The values of maximum zone-centre phonon frequency without LO shift, longitudinal speed of sound and shear modulus in this table are calculated, not measured. They come from PBE runs in VASP 6.6.1 for 13 crystals that contain indium.

| crystal | structure | max. phonon at Γ, no LO shift (cm⁻¹) | longitudinal speed of sound (km/s) | shear modulus (GPa) |
|---|---|---|---|---|
| InS | Pnnm | 319 | 2.8 | 14.78 |
| InAg3 | Cu3Au type | 140 | 3.3 | 20.63 |
| AlGaIn2Sb4 | R3m | 301 | 3.7 | 22.68 |
| AlGaIn2Sb4 | Cm | 294 | 3.8 | 23.33 |
| InP | wurtzite | 314 | 4.7 | 31.06 |
| InBSbAs | R3m | 580 | 4.4 | 36.71 |
| LiZr2InNi | Cmmm | 475 | 4.4 | 37.21 |
| MgZnIn4O8 | F-43m | 560 | 5.9 | 58.24 |
| ScIn3O6 | R3 | 583 | 6.2 | 63.34 |
| Y3In2N5 | R-3m | 553 | 6.3 | 82.26 |
| Ga3InN4 | P-43m | 630 | 6.6 | 84.95 |
| Y2ScInN4 | C2/m | 554 | 7.0 | 99.84 |
| YSc2InN4 | P2/m | 595 | 7.6 | 115.91 |

The longitudinal speed of sound ranges from 2.8 km/s for InS to 7.6 km/s for YSc2InN4. Where the longitudinal speed of sound is higher, the shear modulus is mostly higher too.

InP and LiZr2InNi do not fit the tendency. The longitudinal speed of sound is 4.7 km/s for InP and 4.4 km/s for LiZr2InNi. The shear modulus is 31.06 GPa for InP and 37.21 GPa for LiZr2InNi, so the shear modulus of InP is lower. The mean longitudinal speed of sound is 6.9 km/s for the 4 crystals that contain nitrogen. It is 4.4 km/s for the remaining ones. Not every crystal here is known to be makeable. Some of them exist only as calculations.